**Table of minimum direct gaps for crystals of space group Cc**

The values below are calculated, not measured. They give the minimum direct gaps of 8 crystals of space group Cc, from r2SCAN runs in GPAW. The mean atomic mass comes from the formula alone, not from the calculations.

| crystal | minimum direct gap (eV) | mean atomic mass (u) |
|---|---|---|
| Si5GeN8 | 4.969 | 23 |
| HfSnO4 | 4.483 | 60 |
| AlAuSeS | 2.325 | 84 |
| WSnO5 | 1.931 | 55 |
| Ga2Se3 | 1.622 | 75 |
| AgHgAsS3 | 1.585 | 80 |
| NbCuO3 | 1.090 | 41 |
| ZnSnAsP | 0.765 | 72 |

No clear pattern connects the minimum direct gap with the mean atomic mass in this table.